Computed minimum direct gap and ionisation energy across sheets that contain nitrogen

Calculations with PBE+D3(BJ) in VASP provided the minimum direct gap and ionisation energy of 9 sheets that contain nitrogen, which are summarized in the table below.

| crystal | form | minimum direct gap (eV) | ionisation energy (eV) |
|---|---|---|---|
| ZrHfN2Cl2 | single layer | 2.296 | 6.653 |
| Zr2TiSnN4Cl4 | 2 layers | 1.340 | 6.599 |
| BiSbN2F2 | 2 layers | 2.008 | 6.489 |
| AgNO2 | 5 layers | 1.459 | 6.486 |
| TiBrN | 2 layers | 0.597 | 6.226 |
| ZrBrN | parallel, Br over Zr | 2.050 | 6.171 |
| AlB3P2N2 | single layer | 2.311 | 5.304 |
| Sn2BrN | 2 layers | 0.531 | 5.280 |
| HfIN | 3 layers | 2.122 | 4.952 |

The minimum direct gap does not follow the ionisation energy in any evident way for this set of crystals. The ionisation energy ranges from 4.952 eV for HfIN to 6.653 eV for ZrHfN2Cl2.